For 13 crystals of space group Pmmm, the volume per atom, formation energy and density were calculated with optB88-vdW using CP2K, and the values are given below.

\begin{tabular}{lrrr}
\hline
crystal & volume per atom (Å³) & formation energy (eV/atom) & density (g/cm³) \\
\hline
CsPbI2Br & 46.533 & -1.45 & 4.8 \\
CsSnI2Br & 44.942 & -1.37 & 4.3 \\
Ba3SrBiSb & 44.101 & -0.90 & 5.2 \\
CsGeI2Br & 40.063 & -1.27 & 4.5 \\
Zr5Nb & 22.337 & 0.10 & 6.8 \\
Ta5Nb & 18.526 & 0.17 & 14.9 \\
NbWMo6 & 16.220 & -0.05 & 10.9 \\
AlCuAgPt & 15.017 & -0.34 & 10.9 \\
YSc2InN4 & 12.781 & -1.53 & 5.7 \\
YSc2AlN4 & 11.613 & -1.89 & 4.7 \\
ZrTa3C4 & 11.522 & -0.85 & 12.3 \\
HfTa3C4 & 11.382 & -0.89 & 14.0 \\
TiTa3C4 & 10.889 & -0.87 & 12.2 \\
\hline
\end{tabular}

For Ta5Nb a formation energy of 0.17 eV/atom was obtained, the highest in the set, and for YSc2AlN4 one of -1.89 eV/atom, the lowest. Crystals with a higher formation energy tend to have a higher density as well. One exception is given by Zr5Nb, whose formation energy (0.10 eV/atom) is higher than that of HfTa3C4 (-0.89 eV/atom) while its density (6.8 g/cm³) is lower than that of HfTa3C4 (14.0 g/cm³). A deviation of the same kind is observed for CsGeI2Br relative to YSc2InN4. The formation energy of CsGeI2Br is higher, at -1.27 eV/atom against -1.53 eV/atom, but a lower density is obtained for it (4.5 g/cm³ against 5.7 g/cm³). Among the crystals, 3 contain niobium. Their mean formation energy is 0.07 eV/atom, against -1.14 eV/atom for the remainder.